### Densities of crystals that contain chlorine

The densities shown here for 13 crystals that contain chlorine were not measured but calculated, with PET-OMat-S as implemented in UPET. The mean atomic mass required no calculation of the crystal and was obtained from the formula alone. The calculations themselves did not show that all the crystals were attainable, and some were known only as theoretical structures.

```
crystal          structure  density (g/cm³)  mean atomic mass (u)
Na2NiCl4              Pbam            2.700                 35.21
MnClF         half-Heusler            3.607                 36.46
CaCl2                 Pnnm            2.109                 36.99
Rb2Na2PCl             R-3m            1.982                 47.22
Cu3BrCl2              Immm            5.375                 56.91
K2SnPbCl6           P4/mmm            2.848                 61.68
Rb2GaTlCl6          P4/mmm            3.464                 65.77
InCl                  Cmcm            4.002                 75.13
InCl             rock salt            3.693                 75.13
Cs2Sn2Br3Cl3          Pmmm            3.665                 84.93
Cs2Pb2BrCl5           Cmmm            4.021                 93.74
In2Ag2IBr2Cl          P4mm            4.223                 95.94
La3In4Cl            I4/mcm            6.636                113.93
```

The highest density in the table was found for La3In4Cl (6.636 g/cm³), the lowest for Rb2Na2PCl (1.982 g/cm³). Crystals with a higher mean atomic mass generally also had a higher density. An exception to this tendency was Cs2Sn2Br3Cl3: its mean atomic mass was higher than that of Cu3BrCl2 (84.93 u against 56.91 u), yet its density was lower (3.665 g/cm³ against 5.375 g/cm³). Because the volume per atom of Cs2Sn2Br3Cl3 (38.5 Å³) exceeded that of Cu3BrCl2 (17.6 Å³), Cs2Sn2Br3Cl3 had the lower density in spite of its heavier atoms. Among the crystals in the table, 4 contain indium. Their mean density was 4.638 g/cm³, while that of the others was 3.308 g/cm³.